For 15 films with (0001) faces, we calculated the electron affinity, minimum direct gap and ionisation energy with PBE, using SIESTA, and collect the results here. Geometries were relaxed with PBEsol before the runs reported here.

| crystal | crystal structure | film | electron affinity (eV) | minimum direct gap (eV) | ionisation energy (eV) |
|---|---|---|---|---|---|
| KMo3Te3(0001) | P6_3/m | 9.1 Å | 3.97 | 0.2 | 4.175 |
| GeSn(0001) | R-3m | 7.1 Å, H-capped | 4.23 | 0.3 | 4.505 |
| Ge(0001) | P6_3/mmc | 6.6 Å, H-capped | 3.71 | 0.9 | 4.572 |
| InCu3O2(0001) | R-3m | 6.5 Å | 3.77 | 0.9 | 4.720 |
| CaMg2Sb2(0001) | P-3m1 | 22.4 Å | 2.42 | 1.7 | 3.577 |
| GaInO3(0001) | R-3 | 14.1 Å | 4.32 | 1.8 | 6.147 |
| Si3N4(0001) | P6_3/m | 7.3 Å | 3.86 | 1.8 | 5.676 |
| Al3InO6(0001) | – | 9 Å, In at the surface | 2.27 | 2.2 | 4.420 |
| MgTi2GeO6(0001) | – | 9 Å, Ge at the surface | 3.61 | 2.7 | 6.090 |
| Ga2O3(0001) | R-3c | 6.7 Å | 3.95 | 3.3 | 7.127 |
| SiO2(0001) | P3_221 | 5.5 Å | 4.73 | 3.7 | 8.288 |
| MgTiO3(0001) | – | 9 Å, Mg at the surface | 2.21 | 3.7 | 5.885 |
| Sc2O3(0001) | P-3m1 | 11.1 Å | 3.02 | 4.0 | 6.910 |
| La2O3(0001) | P-3m1 | 18.1 Å | 1.36 | 4.1 | 5.342 |
| Al2O3(0001) | R-3c | 8.7 Å | 1.64 | 5.0 | 6.641 |

In this set, the minimum direct gap is largest for Al2O3(0001) (5.0 eV) and smallest for KMo3Te3(0001) (0.2 eV). Crystals with a larger minimum direct gap tend to have a higher ionisation energy as well.

La2O3(0001) runs against this trend: its minimum direct gap is larger than that of GaInO3(0001) (4.1 eV against 1.8 eV), yet its ionisation energy, at 5.342 eV, is lower than the 6.147 eV of GaInO3(0001). Mean minimum direct gap: 3.1 eV for the 10 crystals that contain oxygen, 1.0 eV for the others.